## Computed volume per atom and formation energy for crystals with the antifluorite structure

For 8 crystals with the antifluorite structure, the volume per atom and formation energy given here were obtained from PET-OMat-S calculations carried out with UPET. The mean atomic mass is fixed by the formula of each crystal and is therefore not a calculated quantity.

```
crystal	mean atomic mass (u)	volume per atom (Å³)	formation energy (eV/atom)
Ga2Au	112.1	19.8	-0.25
Al2Rh	52.3	16.9	-0.68
Cu2Ru	76.1	15.6	0.91
In2Si	85.9	26.0	0.18
Co2Ru	73.0	14.3	0.76
Al2Au	83.6	18.5	-0.44
Cu2S	53.1	14.4	-0.05
In2Au	142.2	24.5	-0.26
```

In general, a higher mean atomic mass goes along with a larger volume per atom in this set. Co2Ru and Al2Rh go against this: Co2Ru has the higher mean atomic mass of the two (73.0 u against 52.3 u), yet its volume per atom is smaller (14.3 Å³ against 16.9 Å³). Among the entries, In2Si has the largest volume per atom at 26.0 Å³, while Co2Ru has the smallest, at 14.3 Å³. In the series Al2Au 18.5 Å³, Ga2Au 19.8 Å³, In2Au 24.5 Å³, each step down the group brings an increase in the volume per atom.